Below you will find 6 crystals that contain gold with their density of states near the Fermi level, density, formation energy and volume per atom, all of them computed with SG4 in VASP.

| crystal | structure | DOS within 0.2 eV of the Fermi level (states/eV per atom) | density (g/cm³) | formation energy (eV/atom) | volume per atom (Å³) |
|---|---|---|---|---|---|
| InAu2SnSb | P3m1 | 0.430 | 10.5 | -0.099 | 23.62 |
| InAu2PdSb | P3m1 | 0.394 | 11.6 | -0.086 | 21.02 |
| CuAgAuSn | Pmmm | 0.297 | 12.0 | -0.049 | 16.85 |
| AlInAu6 | P4/mmm | 0.318 | 16.0 | -0.171 | 17.13 |
| CuAu7 | Fm-3m | 0.314 | 18.3 | -0.001 | 16.35 |
| HfAu7Pt | Imm2 | 0.492 | 19.0 | -0.222 | 17.00 |

As a rule, a higher formation energy goes with a lower density of states near the Fermi level in this table, with some exceptions. InAu2SnSb and AlInAu6 go against this. The formation energy of InAu2SnSb is higher (-0.099 eV/atom against -0.171 eV/atom), but its density of states near the Fermi level is higher than that of AlInAu6 (0.430 states/eV per atom against 0.318 states/eV per atom). The formation energy ranges from -0.222 eV/atom for HfAu7Pt to -0.001 eV/atom for CuAu7.